This section collects densities of states near the Fermi level for 16 crystals that contain oxygen. The values are results of PBEsol calculations carried out with CP2K. Before these calculations, all structures were relaxed with r2SCAN. Only the mean atomic mass is not a calculated quantity here. It is fixed by the formula.

| crystal | structure | DOS within 0.2 eV of the Fermi level (states/eV per atom) | mean atomic mass (u) |
|---|---|---|---|
| SrRuO3 | I4/mcm | 1.095 | 47 |
| BaSrCo2O6 | P4/mmm | 0.671 | 44 |
| CrSO6 | P4/mmm | 0.658 | 23 |
| LuPO3 | R-3c | 0.609 | 51 |
| SrNiS2O | Cmcm | 0.571 | 45 |
| Ba2IrO4 | I4/mmm | 0.538 | 76 |
| BaAl2PbO6 | P4/mmm | 0.454 | 49 |
| Cr2TlBiO6 | Pmm2 | 0.417 | 61 |
| CdCu2GeO4 | I4mm | 0.375 | 47 |
| NbSnPb2O6 | P4/mmm | 0.367 | 72 |
| BiO2 | P4_2/mnm | 0.363 | 80 |
| LiTiO2 | I4_1/amd | 0.298 | 22 |
| CrTeO6 | P4/mmm | 0.289 | 34 |
| Sr2NbFeO6 | P4/mmm | 0.246 | 42 |
| Ba2HfNbO6 | P4/mmm | 0.242 | 64 |
| BaGe2PbO6 | P4/mmm | 0.098 | 59 |

At the upper end of the density of states near the Fermi level column stands SrRuO3 with 1.095 states/eV per atom. At the lower end stands BaGe2PbO6 with 0.098 states/eV per atom. Comparing the density of states near the Fermi level with the mean atomic mass across the table reveals no consistent pattern. The mean density of states near the Fermi level is 0.392 states/eV per atom for the crystals outside the group of 4 that contain strontium, and 0.646 states/eV per atom within that group. Calculations of this kind do not show whether all of these crystals can be made, and some of them exist only on paper.